Films that contain selenium: electron affinity, ionisation energy, surface energy and minimum direct gap

For 10 films that contain selenium I calculated the electron affinity, ionisation energy, surface energy and minimum direct gap with PBEsol, using GPAW, and collected the results below.

```
crystal                crystal structure    film  electron affinity (eV)  ionisation energy (eV)  surface energy (J/m²)  minimum direct gap (eV)
KVSe2(001)                          C2/c   7.8 Å                     3.8                     4.1                    0.8                      0.3
Pb3Te2Se(110)                     I4/mmm   6.3 Å                     3.5                     4.4                    0.2                      0.9
Ge2SeS(010)                           Cm   9.6 Å                     4.2                     4.7                    0.4                      0.8
OsSbSe(010)                       P2_1/c  12.6 Å                     4.6                     4.8                    1.3                      0.4
ZnCu2GeSe2S2(110)                 Pmn2_1  10.0 Å                     4.0                     5.0                    0.3                      1.0
LiAgSe(100)                         P2_1   8.2 Å                     3.5                     5.1                    0.4                      1.7
Zn5Te4Se(100)                       Imm2   8.5 Å                     3.4                     5.3                    0.3                      1.8
TaSeN(001)                        P2_1/c  11.2 Å                     5.4                     5.6                    1.4                      0.3
ZnCd2SeS2(100)                     I-4m2   4.1 Å                     3.7                     5.6                    0.3                      1.9
ZnBe3Cd2Te3Se3(10-10)               P31m   6.1 Å                     3.6                     5.7                    0.4                      2.0
```

Averaged over the 4 crystals that contain zinc, the minimum direct gap is 1.7 eV. For the rest it is 0.7 eV. On the whole, minimum direct gap goes down as electron affinity goes up: where the electron affinity is larger, the minimum direct gap tends to be smaller. Compare ZnCd2SeS2(100) and Pb3Te2Se(110): ZnCd2SeS2(100) has an electron affinity of 3.7 eV and Pb3Te2Se(110) one of 3.5 eV, so ZnCd2SeS2(100) has the larger electron affinity. Its minimum direct gap is larger, though: 1.9 eV for ZnCd2SeS2(100), 0.9 eV for Pb3Te2Se(110).